Below are 13 films with (010) faces. Their work function and mean nearest-neighbour distance were calculated with PBEsol. The program was GPAW.

```
crystal          crystal structure                     film  work function (eV)  mean nearest-neighbour distance (Å)
HfNb2MoC4(010)                C2/m                    6.3 Å               3.987                               2.0905
Ni2SiGe(010)                Pmc2_1                    5.6 Å               4.504                               2.2623
WP2(010)                    Cmc2_1                    5.6 Å               5.056                               2.3019
Ta2Se2O3(010)                    –  13 Å, Se at the surface               4.404                               2.1072
Hf3TiN2(010)                  Amm2                    7.5 Å               3.626                               2.1410
FeCoB2(010)                 Pmc2_1                    3.9 Å               4.740                               1.8615
TaNbAl6(010)                  C2/m                    9.6 Å               4.429                               2.6925
NiPdGe2(010)                P2_1/m                    5.2 Å               4.507                               2.3406
PdGe(010)                     Pnma                    7.0 Å               4.553                               2.4504
Si6Ge3C(010)                    Cm                    5.6 Å               4.865                               2.1966
ZrHfCo4Si4(010)               C2/m                    7.4 Å               4.637                               2.3219
SrAl2Ga2(010)                 C2/m                    6.6 Å               3.926                               2.7696
Cu3AgPt2(010)                 Amm2                    3.7 Å               4.767                               2.5172
```

In this table the mean nearest-neighbour distance and the work function show no clear relation. No crystal in the table has a work function above that of WP2(010), which is 5.056 eV. No crystal has one below that of Hf3TiN2(010), which is 3.626 eV. Take the 3 crystals that contain hafnium. Their work functions average 4.083 eV. The remaining crystals average 4.575 eV.